The table that follows gives calculated values of formation energy, Fermi velocity and density for 14 crystals that contain platinum. All calculations were run in GPAW with r2SCAN.

| crystal | structure | formation energy (eV/atom) | mean Fermi velocity (×10⁵ m/s) | density (g/cm³) |
|---|---|---|---|---|
| NiPtIr2 | Pmmm | 0.10 | 3.232 | 19.3 |
| PtRu3 | Pmm2 | 0.05 | 3.994 | 14.8 |
| HgPtSi | half-Heusler | 0.04 | 8.697 | 12.0 |
| CoPtW2 | Pmm2 | 0.03 | 4.826 | 18.2 |
| Pt2TeSe | P4/mmm | -0.12 | 11.155 | 12.5 |
| PtTe | NiAs type | -0.21 | 6.677 | 12.3 |
| PtW | Pmma | -0.22 | 4.430 | 20.5 |
| NbPt | CsCl type | -0.30 | 4.505 | 14.1 |
| PdPtTe2 | P-3m1 | -0.30 | 5.737 | 10.6 |
| AlCu2Pt | Heusler | -0.37 | 10.845 | 11.0 |
| Nb2PtRu | P4/mmm | -0.43 | 4.534 | 12.5 |
| PtIrSi2 | Pmm2 | -0.56 | 5.626 | 13.0 |
| VPt2 | Immm | -0.58 | 4.881 | 16.8 |
| Al2Pt | P4/mmm | -0.63 | 8.549 | 7.8 |

The table shows a general tendency for the Fermi velocity to decrease with increasing density, even if individual crystals depart from it. The tendency is not without exceptions. Thus Pt2TeSe has a higher density than PdPtTe2 (12.5 g/cm³ against 10.6 g/cm³), yet its Fermi velocity is higher: 11.155 ×10⁵ m/s compared with 5.737 ×10⁵ m/s.